The following table summarises calculated density of states near the Fermi level and maximum atomic spin moment for 7 crystals that contain iron, obtained with LDA (VWN) in FLEUR. The crystal structures were not relaxed with the method used for the properties but, in a preceding step, with PBE.

```
crystal	structure	DOS within 0.2 eV of the Fermi level (states/eV per atom)	max. spin moment of an atom (μB)
Mn2FeCo	F-43m	1.31	2.46
MnFeO2	I4_1/amd	0.79	4.05
MnFePt2	I-4m2	0.80	3.37
Fe2TeSe	P-6m2	1.67	2.61
MgFe2B2	I4/mmm	0.53	1.19
LaMnFe	Imma	1.20	2.40
Fe4Co	I4/mmm	0.72	2.60
```

No clear relation between the density of states near the Fermi level and the maximum atomic spin moment is apparent in this table. Among all entries, the highest density of states near the Fermi level is found for Fe2TeSe and the lowest density of states near the Fermi level for MgFe2B2, with values of 1.67 states/eV per atom and 0.53 states/eV per atom respectively.